## Crystals that contain oxygen, calculated effective electron mass and band gap

The table below lists the effective electron mass and band gap of 6 crystals that contain oxygen, calculated with RPBE in SIESTA. The structures were not relaxed in these runs. They had been relaxed earlier with r2SCAN. Unlike the other columns, the mean atomic mass came directly from the composition.

```
crystal    structure  electron mass (mₑ)  band gap (eV)  mean atomic mass (u)
HfTiPb2O6       I4mm               0.905          2.292                 73.68
ZnPtO3          Cmcm               1.019          1.216                 61.69
In2O3         P3_121               0.125          0.409                 55.53
TaNbO5        Pmc2_1               0.778          2.688                 50.55
La2YAlO6        P2_1               0.623          4.301                 48.97
Zr3HfO8         Pmm2               0.840          4.161                 48.35
```

La2YAlO6 came out with the largest band gap, 4.301 eV. At the other end, In2O3 gave 0.409 eV. A higher mean atomic mass mostly went together with a smaller band gap. The trend did not hold for HfTiPb2O6 compared with In2O3. Although HfTiPb2O6 had the higher mean atomic mass (73.68 u versus 55.53 u), its band gap (2.292 eV) was larger than that of In2O3 (0.409 eV).

Measured band gaps were usually larger than those obtained with RPBE.